Product of resistivity and mean free path, phonon-limited resistivity at 300 K and density of states near the Fermi level of crystals that contain niobium

The values in this table were calculated, not taken from elsewhere: product of resistivity and mean free path, phonon-limited resistivity at 300 K and density of states near the Fermi level for 12 crystals that contain niobium, from PBEsol runs in the unnamed code.

```
crystal,resistivity × mean free path (×10⁻¹⁶ Ω m²),resistivity from phonons at 300 K (μΩ cm),DOS within 0.2 eV of the Fermi level (states/eV per atom)
TiNbMo2 (Heusler),5.172,11.5,1.075
Nb2W (P-3m1),5.875,9.2,0.889
NbCo2Ru (P4/mmm),6.357,16.3,1.022
Ta2NbC3 (P-3m1),7.426,17.4,0.319
NbMo3 (Cmmm),7.535,5.1,0.502
NbWC2 (Imm2),9.668,27.3,0.564
NbRhIr2 (P4/mmm),10.931,7.8,0.417
NbAl (I4_1/amd),13.269,24.0,0.547
Nb2C (Pnnm),13.469,18.7,0.461
NbVCO (P3m1),15.002,35.3,0.470
BaNbO3 (cubic perovskite),15.087,8.9,0.240
NbSi2 (Fddd),17.444,25.4,0.330
```

The product of resistivity and mean free path and the density of states near the Fermi level tended to move in opposite directions: where the product of resistivity and mean free path was larger, the density of states near the Fermi level was mostly lower. NbAl and Ta2NbC3 did not fit this. The product of resistivity and mean free path of NbAl was larger (13.269 ×10⁻¹⁶ Ω m² against 7.426 ×10⁻¹⁶ Ω m²), but its density of states near the Fermi level was higher, 0.547 states/eV per atom against 0.319 states/eV per atom. Of all the crystals in the table, TiNbMo2 came out with the highest density of states near the Fermi level, 1.075 states/eV per atom, while BaNbO3 came out with the lowest density of states near the Fermi level, 0.240 states/eV per atom.